For this table we took 13 crystals that contain gallium and ran PET-OMAD-S calculations in UPET to get their estimated Vickers hardness and Debye temperature.

```
crystal              estimated Vickers hardness (GPa)  elastic Debye temperature (K)
GaB2SbP2 (P3m1)                                  10.0                          491.5
AlGa3P4 (R3m)                                     6.7                          420.5
GaIn5N6 (P31m)                                    8.7                          394.5
Ga5AsP4 (I-4m2)                                   6.6                          379.3
Al2GaAs2P (I-4m2)                                 5.7                          372.7
AlGaInP3 (Imm2)                                   5.5                          364.8
Al5GaIn6As2P10 (P1)                               5.1                          336.6
Ga3SbAsP (Imm2)                                   5.3                          302.2
Ga3Sb2As (I-4m2)                                  4.5                          259.2
Ga2In2SbAs3 (Pmm2)                                4.0                          242.0
Ga2In2Sb3P (P-42m)                                3.4                          221.1
Ga3In4BSb8 (P3m1)                                 3.2                          206.5
GaIn3Sb3As (Amm2)                                 3.2                          203.5
```

Of all the crystals, GaB2SbP2 had the highest Debye temperature, 491.5 K, and GaIn3Sb3As had the lowest Debye temperature, 203.5 K. There was a rough trend: a higher estimated Vickers hardness tended to come with a higher Debye temperature. An exception we marked was GaIn5N6. Its estimated Vickers hardness of 8.7 GPa was higher than the 6.7 GPa of AlGa3P4, but its Debye temperature of 394.5 K came out lower than the 420.5 K of AlGa3P4. Among the 7 crystals that contain antimony, the average Debye temperature was 275.1 K, against 378.1 K among all the others.